**Crystals that contain platinum: density, formation energy and mean nearest-neighbour distance**

The table below lists density, formation energy and mean nearest-neighbour distance for 12 crystals that contain platinum. All values are calculated, using r2SCAN in the unnamed plane-wave code.

\begin{tabular}{lrrr}
\hline
crystal & density (g/cm³) & formation energy (eV/atom) & mean nearest-neighbour distance (Å) \\
\hline
Fe2PtPb (F-43m) & 13.35 & 0.189 & 2.748 \\
PtRu3 (Cu3Au type) & 14.88 & 0.059 & 2.699 \\
Zn3Pt (P-6m2) & 11.21 & -0.219 & 2.649 \\
Cd3Ni2Pt2Sn3 (Pm) & 10.55 & -0.259 & 2.643 \\
NiPtW2 (Pmmm) & 18.06 & -0.032 & 2.608 \\
PtIrMo6 (Pm-3) & 12.97 & -0.087 & 2.548 \\
Pd2Pt2SiGe (Cm) & 12.21 & -0.577 & 2.454 \\
PtIr7SiGe7 (Cm) & 13.90 & -0.413 & 2.452 \\
Ni3Pt5Si8Ge8 (I4/mmm) & 8.45 & -0.295 & 2.438 \\
PdPtSi2 (Pmc2\_1) & 9.95 & -0.604 & 2.425 \\
Ti4CoPt3Si8 (Pm) & 7.28 & -0.481 & 2.417 \\
Ni3PtSi8 (Cmmm) & 5.97 & -0.345 & 2.350 \\
\hline
\end{tabular}

If you sort by mean nearest-neighbour distance, the density mostly rises along with it. A larger mean nearest-neighbour distance tends to mean a higher density. It doesn't hold for every pair. Zn3Pt has a mean nearest-neighbour distance of 2.649 Å and PtIr7SiGe7 one of 2.452 Å. Still, the density of Zn3Pt (11.21 g/cm³) is lower than that of PtIr7SiGe7 (13.90 g/cm³). Likewise for Fe2PtPb and NiPtW2. For Fe2PtPb the mean nearest-neighbour distance is 2.748 Å, for NiPtW2 it is 2.608 Å. So Fe2PtPb has the larger mean nearest-neighbour distance. But the density of Fe2PtPb (13.35 g/cm³) is lower than that of NiPtW2 (18.06 g/cm³).